**Calculated maximum gap near the Fermi level, distance to the site's neighbours and maximum atomic spin moment for point defects in crystals that contain sulfur**

We calculated maximum gap near the Fermi level, distance to the site's neighbours and maximum atomic spin moment for 6 point defects in crystals that contain sulfur with PBEsol, using the unnamed plane-wave code. The table gives the results.

```
crystal,crystal structure,defect,max. gap near the Fermi level (eV),mean distance to neighbours (Å),max. spin moment of an atom (μB)
ZnS,wurtzite,"Nb-doped, cell of 36 atoms",1.56,2.43,1.50
SrS,rock salt,"N-doped, cell of 54 atoms",1.88,2.84,0.77
WS2,–,"N-doped, sheet, cell of 36 atoms",1.46,2.00,0.21
CdSbS2Br,C2/m,25% Si,0.40,2.50,0.20
BaLaAlS4,P2_1/m,"Sn-doped, cell of 28 atoms",1.19,2.47,0.15
ZnAg2SnS4,Pmn2_1,"As-doped, cell of 32 atoms",0.23,2.51,0.15
```

N-doped SrS has the largest distance to the site's neighbours in the table, 2.84 Å. The smallest distance to the site's neighbours, 2.00 Å, belongs to N-doped WS2. In this set, the maximum atomic spin moment does not follow the distance to the site's neighbours in any clear way.